Below, the table shows the lattice parameter c and shear modulus of 9 crystals of the WC type, as we calculate them with LDA in VASP 6.6.1.

```
crystal	c (Å)	shear modulus (GPa)
WC	2.819	301.47
CoAg	4.392	56.77
NbN	2.841	236.05
RhW	4.380	122.24
WN	2.866	189.66
TaN	2.858	263.58
AlAg	4.335	37.75
NiAg	4.303	59.31
WP	3.181	155.76
```

Crystals with a higher shear modulus tend to have a smaller lattice parameter c. CoAg does not follow this trend. Its shear modulus is higher than that of AlAg (56.77 GPa against 37.75 GPa), but its lattice parameter c is larger (4.392 Å against 4.335 Å).

If we split the table, the 3 crystals that contain silver reach a mean shear modulus of 51.28 GPa, and the rest reach 211.46 GPa. WC has the highest shear modulus in the table (301.47 GPa), and AlAg has the lowest shear modulus (37.75 GPa).